# Table of outward shift of the neighbours and maximum atomic spin moment for manganese vacancies

Calculations with PBEsol in the unnamed plane-wave code were carried out for 10 manganese vacancies, and the resulting outward shift of the neighbours and maximum atomic spin moment are collected in the table.

```
crystal     crystal structure                                      defect  mean outward shift of neighbours (Å)  max. spin moment of an atom (μB)
Na2MnCl4                 Pbam                Mn vacancy, cell of 27 atoms                                  0.17                              4.02
MnSeO4                   Cmcm                Mn vacancy, cell of 35 atoms                                  0.24                              3.83
Mn2PdIr                  C2/m                Mn vacancy, cell of 31 atoms                                 -0.02                              3.19
V2MnFe                 P4/mmm                Mn vacancy, cell of 31 atoms                                 -0.07                              0.70
MnNiF4                   Cmmm                Mn vacancy, cell of 23 atoms                                  0.13                              3.92
MnFeNiPt                 P4mm                Mn vacancy, cell of 31 atoms                                 -0.04                              3.41
Mn2GaCo4Si               R-3m                Mn vacancy, cell of 31 atoms                                 -0.01                              2.59
MnCoSb6                  C2/m                Mn vacancy, cell of 31 atoms                                 -0.06                              2.23
Mn2NiAuSb2                R3m  Mn vacancy (4-fold site), cell of 23 atoms                                  0.02                              3.77
MnFeP2                 Pmn2_1                Mn vacancy, cell of 31 atoms                                 -0.04                              0.80
```

- The smallest outward shift of the neighbours is obtained for the Mn vacancy in V2MnFe (-0.07 Å) and the largest outward shift of the neighbours for the Mn vacancy in MnSeO4 (0.24 Å).
- Maximum atomic spin moment and outward shift of the neighbours follow each other loosely: the crystals with a larger maximum atomic spin moment are mostly those with a larger outward shift of the neighbours.
- Exceptions exist, such as the Mn vacancy in MnFeNiPt compared with the Mn vacancy in Mn2GaCo4Si. The maximum atomic spin moment of the Mn vacancy in MnFeNiPt (3.41 μB) is larger than that of the Mn vacancy in Mn2GaCo4Si (2.59 μB), but its outward shift of the neighbours (-0.04 Å) is smaller than -0.01 Å.
- Similar maximum atomic spin moment does not mean similar outward shift of the neighbours here: the Mn vacancy in MnSeO4 and the Mn vacancy in Mn2NiAuSb2 are at 3.83 μB and 3.77 μB in maximum atomic spin moment, but at 0.24 Å and 0.02 Å in outward shift of the neighbours.
- The mean outward shift of the neighbours is -0.05 Å for the 3 crystals that contain iron and 0.07 Å for all others in the table.